I calculated the mean nearest-neighbour distances of 9 crystals that contain manganese with PET-OMat-S in UPET 0.3.1, and the table below lists the results. Unlike the other columns, the mean atomic mass is not computed but read off the formula.

| crystal | structure | mean nearest-neighbour distance (Å) | mean atomic mass (u) |
|---|---|---|---|
| NaMnSb | P4/nmm | 2.960 | 67 |
| MnCrTe2 | P-3m1 | 2.847 | 91 |
| MnFeCo3Pd3 | P2/m | 2.597 | 76 |
| MnNi | P4/mmm | 2.522 | 57 |
| Mn2SeS | P-6m2 | 2.515 | 55 |
| MnNiCl4 | Cmmm | 2.432 | 43 |
| Mn3Co3AsP2 | P-6 | 2.303 | 53 |
| Na2LiMnF6 | Fm-3m | 2.110 | 22 |
| Sr2VMnO6 | P4/mmm | 2.069 | 38 |

As a rough rule, a larger mean nearest-neighbour distance comes with a higher mean atomic mass in these crystals. NaMnSb and MnCrTe2 do not fit the trend: mean nearest-neighbour distance 2.960 Å against 2.847 Å, yet mean atomic mass 67 u against 91 u, so the mean atomic mass of NaMnSb is lower.